Computed formation energy and minimum optical phonon frequency for crystals of space group Cmmm

For 11 crystals of space group Cmmm, the table gives the formation energy and minimum optical phonon frequency as obtained from PET-OMat-S calculations carried out with UPET.

```
crystal    formation energy (eV/atom)  min. optical phonon at Γ (cm⁻¹)
ZrNi7Si8                      −0.3237                          −106.48
Ge3PbSe8                       0.0883                           −96.13
TiMoN                         −0.8439                           −79.96
YNiPb3                        −0.1018                           −44.88
In2CoAu                        0.0002                           −37.66
BaZrInSi2                     −0.2862                            29.95
MnFe7                          0.0171                            53.49
FeNiPdPt                      −0.0741                            64.84
MnFe2Ni9                      −0.1018                           106.11
ScInN2                        −0.8134                           108.36
NbMo                          −0.0566                           181.35
```

For these crystals, the formation energy and the minimum optical phonon frequency appear to be unrelated. Of the crystals listed, Ge3PbSe8 has the highest formation energy, 0.0883 eV/atom, and TiMoN the lowest, −0.8439 eV/atom. The phonon frequencies are collected in the table. Following common practice, an imaginary frequency is written with a negative sign, and its presence means that this form of the structure is not stable.